For 11 crystals that contain copper, the effective electron mass, mean nearest-neighbour distance and band gap given below were obtained from PBEsol+U calculations carried out in SIESTA.

| crystal | electron mass (mₑ) | mean nearest-neighbour distance (Å) | band gap (eV) |
|---|---|---|---|
| Na3CuO2 (R-3c) | 0.706 | 2.084 | 2.031 |
| Na6CuAgO4 (R-3) | 0.702 | 2.104 | 1.910 |
| LaYCu2O4 (P2/m) | 0.678 | 1.944 | 2.768 |
| ScAlCu2O4 (P-3m1) | 0.553 | 1.892 | 2.046 |
| BaSrCu4O4 (I-4m2) | 0.526 | 1.981 | 2.014 |
| AlGaCu2O4 (P-3m1) | 0.480 | 1.886 | 1.489 |
| ScInCu2O4 (C2/m) | 0.471 | 1.917 | 1.270 |
| BaSrCu2S2F2 (P4mm) | 0.399 | 2.454 | 2.140 |
| GaInCu2O4 (P-3m1) | 0.391 | 1.916 | 0.512 |
| GaIn2Cu3O6 (P-3m1) | 0.389 | 1.919 | 0.415 |
| CuInS2 (P6_3/mmc) | 0.192 | 2.257 | 1.128 |

A larger band gap is, for most entries, accompanied by a larger effective electron mass. The trend does not hold for BaSrCu2S2F2 and Na6CuAgO4. Although the band gap of BaSrCu2S2F2, 2.140 eV, is larger than that of Na6CuAgO4, 1.910 eV, the effective electron mass of BaSrCu2S2F2 (0.399 mₑ) is smaller than that of Na6CuAgO4 (0.702 mₑ). No crystal in the table exceeds the effective electron mass of Na3CuO2 (0.706 mₑ), and none falls below that of CuInS2 (0.192 mₑ). Averaged over the 4 crystals that contain indium, the effective electron mass is 0.361 mₑ. For the remaining crystals the mean is 0.578 mₑ.